All values of defect formation energy, maximum atomic spin moment, outward shift of the neighbours and maximum shift of a host atom in this table come from PBE calculations performed with VASP 6.6.1 on 10 point defects in crystals that contain carbon.

```
crystal      crystal structure                                               defect  defect formation energy (eV)  max. spin moment of an atom (μB)  mean outward shift of neighbours (Å)  max. shift of a host atom (Å)
Sc2SeC                     R3m           Sc vacancy (7-fold site), cell of 27 atoms                         5.071                               0.7                                 0.495                          0.495
NaCNO                      R3m                         Na vacancy, cell of 31 atoms                         4.713                               0.1                                 0.208                          0.271
CaCN2                     R-3m                    C-on-N antisite, cell of 32 atoms                         3.793                               0.3                                 0.107                          0.114
Si3Sn2C5                    Cm           Sn vacancy (site 1 of 2), cell of 29 atoms                         4.924                               0.4                                 0.076                          0.188
Cs2CdFeC6N6              Fm-3m                    C-on-N antisite, cell of 32 atoms                         3.835                               0.6                                 0.061                          0.188
Ti4Cr2CN                 P-3m1                          N vacancy, cell of 31 atoms                         3.550                               2.2                                 0.057                          0.059
VSbC2                      R3m                   V-on-Sb antisite, cell of 28 atoms                        -0.820                               0.5                                 0.022                          0.239
SiC                   wurtzite                          C vacancy, cell of 35 atoms                         4.197                               0.2                                -0.019                          0.031
GeSiC2                     R3m  C vacancy (next to 3 Ge and 1 Si), cell of 27 atoms                         3.246                               0.2                                -0.059                          0.108
LiC                       Immm                   Li-on-C antisite, cell of 32 atoms                         4.043                               0.4                                -0.195                          0.963
```

For these entries, knowing the maximum atomic spin moment does not allow the outward shift of the neighbours to be judged in any clear way. With 2.2 μB, the N vacancy in Ti4Cr2CN shows the largest maximum atomic spin moment in the table, while the smallest maximum atomic spin moment, 0.1 μB, belongs to the Na vacancy in NaCNO. Defect energies are for neutral defects, with atoms exchanged with the pure elements.